We calculate the formation energy, mean nearest-neighbour distance and band gap of 15 crystals that contain oxygen with PBEsol, using Quantum ESPRESSO, and collect the results in the table below.

| crystal | structure | formation energy (eV/atom) | mean nearest-neighbour distance (Å) | band gap (eV) |
|---|---|---|---|---|
| Mg2ZrTiO6 | P4mm | -2.84 | 1.9169 | 2.888 |
| CaLiHfNbO6 | F-43m | -2.92 | 2.1439 | 2.561 |
| TiSnO4 | I-4m2 | -2.38 | 1.9827 | 2.416 |
| KCaZrNbO6 | F-43m | -2.93 | 2.1599 | 2.370 |
| ZnCdSiO4 | I2_12_12_1 | -1.96 | 1.7680 | 2.108 |
| SrCaTi2O6 | I4mm | -3.24 | 2.0116 | 2.030 |
| KCdGeO3F | P-6m2 | -1.46 | 1.9509 | 0.921 |
| HfWN2O2 | Pc | -1.87 | 1.9774 | 0.900 |
| VFeO4 | Cmmm | -1.91 | 1.8666 | 0.000 |
| V2O5 | I4/mmm | -2.16 | 1.7724 | 0.000 |
| Sb2PClO | P4/nmm | -0.63 | 2.5477 | 0.000 |
| SrCaHfRuO6 | I-4 | -2.66 | 2.0872 | 0.000 |
| CrAs2O6 | P-31m | -1.27 | 1.9211 | 0.000 |
| Ba2HgPdO4 | P4/mmm | -1.59 | 2.1759 | 0.000 |
| Hf6CO | P312 | -0.97 | 2.2281 | 0.000 |

Sorting by band gap does not bring the mean nearest-neighbour distance values into any clear order. The mean nearest-neighbour distance ranges from 1.7680 Å for ZnCdSiO4 to 2.5477 Å for Sb2PClO.